### Calculated lattice parameter a and density for crystals of space group R3m that contain nitrogen

Calculated values only: lattice parameter a and density of 9 crystals of space group R3m that contain nitrogen, obtained with MACE at the MACE-MPA-0+D3(BJ) level. No calculation lies behind the mean atomic mass. It is fixed by the composition in the formula.

<table>
<tr><th>crystal</th><th>a (Å)</th><th>mean atomic mass (u)</th><th>density (g/cm³)</th></tr>
<tr><td>In4P3N</td><td>4.02</td><td>70.78</td><td>5.1</td></tr>
<tr><td>ZrHfN2Cl2</td><td>3.61</td><td>61.44</td><td>5.9</td></tr>
<tr><td>GaInN2</td><td>3.35</td><td>53.14</td><td>6.5</td></tr>
<tr><td>ZnSnN2</td><td>3.40</td><td>53.03</td><td>6.4</td></tr>
<tr><td>Ga2PN</td><td>3.51</td><td>46.11</td><td>4.9</td></tr>
<tr><td>CdSiN2</td><td>3.11</td><td>42.13</td><td>5.7</td></tr>
<tr><td>YSc3InN5</td><td>3.27</td><td>40.86</td><td>5.6</td></tr>
<tr><td>YSc3GaN5</td><td>3.21</td><td>36.35</td><td>5.3</td></tr>
<tr><td>YSc3AlN5</td><td>3.18</td><td>32.08</td><td>4.7</td></tr>
</table>

Crystals with a larger lattice parameter a mostly have a higher mean atomic mass as well, though not in every case. Ga2PN and GaInN2 go against this: Ga2PN has the larger lattice parameter a (3.51 Å against 3.35 Å), yet its mean atomic mass is lower, 46.11 u against 53.14 u. The 3 crystals that contain yttrium have a mean lattice parameter a of 3.22 Å. The others average 3.50 Å.